# Crystals of two elements: volume per atom and density

Here we have calculated the volume per atom and density for 8 crystals of two elements, using PBE as the method and the unnamed code as the program, and collected the results in a table. The mean atomic mass is listed only for comparison, since it can be found from the formula without any calculation.

| crystal | volume per atom (Å³) | mean atomic mass (u) | density (g/cm³) |
|---|---|---|---|
| Pt2Ge (antifluorite) | 17.00 | 154.26 | 15.1 |
| RePb2 (I4/mmm) | 25.02 | 200.20 | 13.3 |
| AlAu3 (Im-3m) | 19.72 | 154.47 | 13.0 |
| Zn2Au (I4/mmm) | 15.93 | 109.24 | 11.4 |
| Sb2Br3 (R-3m) | 35.18 | 96.65 | 4.6 |
| MoSi7 (P-6m2) | 16.14 | 36.57 | 3.8 |
| BP (NiAs type) | 10.34 | 20.89 | 3.4 |
| MgO (P3m1) | 12.23 | 20.15 | 2.7 |

Of all the crystals listed, Sb2Br3 has the largest volume per atom (35.18 Å³) and BP the smallest (10.34 Å³). The volume per atom and the mean atomic mass generally go up together here: where the volume per atom is larger, the mean atomic mass is usually higher too. The comparison of Sb2Br3 with Pt2Ge goes against the trend. Although Sb2Br3 has the larger volume per atom of the two, 35.18 Å³ rather than 17.00 Å³, its mean atomic mass is lower: 96.65 u against 154.26 u. Two crystals can be alike in one property and quite different in another. Zn2Au and MoSi7 have nearly the same volume per atom, 15.93 Å³ and 16.14 Å³, but their mean atomic mass differs clearly, at 109.24 u and 36.57 u.